## Calculated band gap and mean nearest-neighbour distance across sheets that contain antimony

Calculations with PBE in VASP supplied the band gap and mean nearest-neighbour distance shown here for 14 sheets that contain antimony.

```json
[
  {"crystal": "SbAsI3BrCl2", "band gap (eV)": 2.7, "mean nearest-neighbour distance (Å)": 2.55},
  {"crystal": "Sb2As2I6Br5Cl", "band gap (eV)": 2.6, "mean nearest-neighbour distance (Å)": 2.62},
  {"crystal": "SbAsI3Br3", "band gap (eV)": 2.6, "mean nearest-neighbour distance (Å)": 2.66},
  {"crystal": "ScSbTeS2", "band gap (eV)": 1.4, "mean nearest-neighbour distance (Å)": 2.69},
  {"crystal": "ScSbSe3", "band gap (eV)": 1.1, "mean nearest-neighbour distance (Å)": 2.74},
  {"crystal": "Bi3SbS6", "band gap (eV)": 0.9, "mean nearest-neighbour distance (Å)": 2.72},
  {"crystal": "InSb3Te3SeS2", "band gap (eV)": 0.6, "mean nearest-neighbour distance (Å)": 2.78},
  {"crystal": "InSb3Te3Se3", "band gap (eV)": 0.5, "mean nearest-neighbour distance (Å)": 2.86},
  {"crystal": "MnBiSbSe4", "band gap (eV)": 0.4, "mean nearest-neighbour distance (Å)": 2.78},
  {"crystal": "Sb2As2Te5S", "band gap (eV)": 0.3, "mean nearest-neighbour distance (Å)": 2.82},
  {"crystal": "Ga3SbTe6", "band gap (eV)": 0.3, "mean nearest-neighbour distance (Å)": 2.69},
  {"crystal": "ScIn2SbTe4Se2", "band gap (eV)": 0.2, "mean nearest-neighbour distance (Å)": 2.85},
  {"crystal": "NiSb2Te4", "band gap (eV)": 0.0, "mean nearest-neighbour distance (Å)": 2.86},
  {"crystal": "AuSb", "band gap (eV)": 0.0, "mean nearest-neighbour distance (Å)": 2.73}
]
```

In general, a larger band gap goes with a smaller mean nearest-neighbour distance in this table. Consider InSb3Te3Se3 and AuSb. Although the band gap of InSb3Te3Se3 is larger (0.5 eV against 0.0 eV), its mean nearest-neighbour distance is larger: 2.86 Å against 2.73 Å. Also against the trend: ScSbSe3 has a larger band gap than Ga3SbTe6 (1.1 eV vs. 0.3 eV) but a larger mean nearest-neighbour distance (2.74 Å vs. 2.69 Å).